### Calculated band gap, density and volume per atom of crystals of four elements

These are my revPBE+D3 results from GPAW for 7 crystals of four elements, listing the band gap, density and volume per atom of each.

| crystal | structure | band gap (eV) | density (g/cm³) | volume per atom (Å³) |
|---|---|---|---|---|
| RbKIBr | P4/mmm | 4.15 | 2.887 | 47.643 |
| CsKTeCl6 | F-43m | 2.64 | 2.975 | 31.776 |
| BiSbTeSe2 | R3m | 0.39 | 6.931 | 29.531 |
| AlInAsP | R3m | 0.83 | 4.236 | 24.273 |
| InBAsP | R3m | 0.00 | 5.006 | 19.199 |
| MgZnCdO3 | P3m1 | 0.62 | 5.043 | 13.724 |
| Mg2SiGeO6 | R3 | 4.54 | 4.283 | 9.510 |

Of all the entries, Mg2SiGeO6 comes out with the largest band gap (4.54 eV), while the smallest band gap belongs to InBAsP (0.00 eV). Crystals with a larger band gap mostly have a lower density, though not in every case. I'd point to Mg2SiGeO6 and CsKTeCl6 as one exception. The band gap is 4.54 eV for Mg2SiGeO6 and 2.64 eV for CsKTeCl6, while the density is 4.283 g/cm³ for Mg2SiGeO6 and 2.975 g/cm³ for CsKTeCl6, so the density of Mg2SiGeO6 is higher despite its larger band gap. Keep in mind that these calculations say nothing about whether every crystal here can be made. Some are only hypothetical.